I ran rSCAN calculations in VASP 6.6.1 for 11 crystals of four elements. The table gives the resulting band gap and volume per atom for each of them.

| crystal | structure | band gap (eV) | volume per atom (Å³) |
|---|---|---|---|
| Na2NbVO6 | Fm-3m | 0.8 | 11.387 |
| TiSnPb2O6 | P4/mmm | 2.1 | 12.754 |
| W2MoSi4Ge2 | Fmm2 | 0.0 | 13.941 |
| BaSrHf2O6 | Amm2 | 4.2 | 14.083 |
| Ba2NaIO6 | Fm-3m | 3.3 | 14.375 |
| HfTi2Ni2Si3 | Pm | 0.0 | 14.414 |
| AlGaPN | Pmm2 | 0.0 | 15.082 |
| GeSnPb3C3 | Pmm2 | 0.0 | 20.883 |
| MgZnSeS | P3m1 | 2.5 | 22.660 |
| Al2GaSbP2 | Imm2 | 1.1 | 23.037 |
| Sn4Pb2Se3S3 | Pm | 0.7 | 27.268 |

The largest volume per atom in the table belongs to Sn4Pb2Se3S3 (27.268 Å³), the smallest to Na2NbVO6 (11.387 Å³). The volume per atom and band gap columns show no clear relation to each other. A similar volume per atom does not guarantee a similar band gap. For Ba2NaIO6 I get 14.375 Å³ and 3.3 eV, for HfTi2Ni2Si3 14.414 Å³ and 0.0 eV.